This exercise uses calculated data for 17 crystals that contain nitrogen. The table gives densities, obtained with rev-vdW-DF2 in VASP. The calculations do not produce the mean atomic mass. That value is fixed by the composition of each crystal.

| crystal | density (g/cm³) | mean atomic mass (u) |
|---|---|---|
| Ga3B3PN5 (P-6m2) | 3.5 | 28.55 |
| GaBSbN (P3m1) | 5.8 | 54.08 |
| TaW2N3 (Amm2) | 15.7 | 98.44 |
| NbCr2MoN2 (P4mm) | 8.2 | 53.48 |
| GaN (Fmm2) | 5.1 | 41.87 |
| GaIn5N6 (P31m) | 6.7 | 60.66 |
| AlGa3SbN3 (P3m1) | 5.5 | 49.99 |
| InB3N4 (C2/m) | 4.0 | 25.41 |
| InBPN (P-6m2) | 4.0 | 42.65 |
| ZrN (NiAs type) | 7.3 | 52.62 |
| MoBiN3 (P4mm) | 8.1 | 69.39 |
| Sn6N (P-31c) | 7.2 | 103.75 |
| CuSnH12N2O6 (P-1) | 3.1 | 14.47 |
| GeSnN2 (P-6m2) | 5.7 | 54.84 |
| AlB7N8 (Amm2) | 2.4 | 13.42 |
| AlB2N3 (P6_3/mcm) | 2.3 | 15.10 |
| GaInBN3 (P6_3/m) | 4.7 | 39.56 |

Of all the crystals, TaW2N3 has the highest density, with 15.7 g/cm³. At the other end stands AlB2N3, with 2.3 g/cm³. Compare any two crystals in the table. In most cases, the one with the higher mean atomic mass also has the higher density. An exception to the trend: GaIn5N6 has a higher mean atomic mass than NbCr2MoN2 (60.66 u against 53.48 u), but a lower density (6.7 g/cm³ against 8.2 g/cm³). Here GaIn5N6 has heavier atoms than NbCr2MoN2. One might therefore expect GaIn5N6 to be denser. But its atoms occupy 15.043 Å³ each, against 10.883 Å³ for NbCr2MoN2. The extra volume more than offsets the extra mass.